### Table of birefringence, density, minimum optical phonon frequency and maximum zone-centre phonon frequency without LO shift for crystals of space group P4/mmm

The table lists birefringence, density, minimum optical phonon frequency and maximum zone-centre phonon frequency without LO shift for 7 crystals of space group P4/mmm, calculated at the PBE level with VASP.

| crystal | birefringence, extraordinary less ordinary index | density (g/cm³) | min. optical phonon at Γ (cm⁻¹) | max. phonon at Γ, no LO shift (cm⁻¹) |
|---|---|---|---|---|
| HfAl2GeO6 | -0.151 | 6.704 | -236.4 | 810.90 |
| Li5CuSO2 | -0.036 | 2.363 | 140.3 | 651.38 |
| LiLaTi2O6 | -0.032 | 4.744 | -219.4 | 771.39 |
| Ca2TaAlO6 | -0.026 | 5.371 | -72.7 | 790.33 |
| Li2BrCl | -0.008 | 2.819 | 23.5 | 245.93 |
| BaCaZr2O6 | 0.000 | 5.159 | -141.1 | 763.89 |
| BaCaF4 | 0.009 | 4.121 | 122.6 | 351.10 |

The maximum zone-centre phonon frequencies without LO shift span 245.93 cm⁻¹ (Li2BrCl) to 810.90 cm⁻¹ (HfAl2GeO6). In general, the density is higher where the maximum zone-centre phonon frequency without LO shift is higher. The tendency does not hold for Li5CuSO2 and Li2BrCl. With a higher maximum zone-centre phonon frequency without LO shift (651.38 cm⁻¹ against 245.93 cm⁻¹), Li5CuSO2 still has a lower density (2.363 g/cm³ against 2.819 g/cm³). Phonon frequencies below zero in this table are imaginary frequencies. Their presence means the structure is not stable in this form.